### Computed lattice parameter a, elastic constant C11 and elastic constant C44 for crystals with the bcc structure

What follows is a table of 7 crystals with the bcc structure with their lattice parameter a, elastic constant C11 and elastic constant C44, each value calculated with SevenNet-0 in SevenNet 0.13.0.

| crystal | a (Å) | C11 (GPa) | C44 (GPa) |
|---|---|---|---|
| Mn | 2.80 | 209 | 82 |
| Fe | 2.85 | 121 | 110 |
| Mo | 3.17 | 321 | 5 |
| W | 3.19 | 367 | 23 |
| Mg | 3.57 | 31 | 16 |
| Bi | 3.99 | 51 | 10 |
| Na | 4.20 | 8 | 5 |

Of all the crystals in the table, Na has the largest lattice parameter a, at 4.20 Å, while Mn has the smallest, at 2.80 Å. The lattice parameter a tends to move opposite to the elastic constant C44, in the sense that crystals whose elastic constant C44 is higher mostly have a smaller lattice parameter a. Not every pair fits, though. Mg has an elastic constant C44 of 16 GPa and Mo one of 5 GPa, so Mg is the one with the higher elastic constant C44, and still its lattice parameter a of 3.57 Å is larger than the 3.17 Å of Mo.